Below are 7 crystals of space group P3m1. Their band gaps were calculated with r2SCAN+rVV10. The program was VASP 6.6.1. Before these calculations, all structures were relaxed with r2SCAN. The mean atomic mass comes from the formula alone. No calculation was needed for it.

```
crystal   band gap (eV)  mean atomic mass (u)
AlIn3As4            0.5                    84
Hf3Ti3C4            0.0                    73
HfTa2CN2            0.0                    97
ZnSiN2              1.1                    30
SiC                 2.3                    20
ScAl3N4             3.3                    23
ZnPbSeS             0.8                    96
```

As a rule, a higher mean atomic mass goes with a smaller band gap in this table. Compare ZnPbSeS with Hf3Ti3C4. ZnPbSeS has a mean atomic mass of 96 u, Hf3Ti3C4 one of 73 u. Still, ZnPbSeS has a larger band gap, with 0.8 eV against 0.0 eV.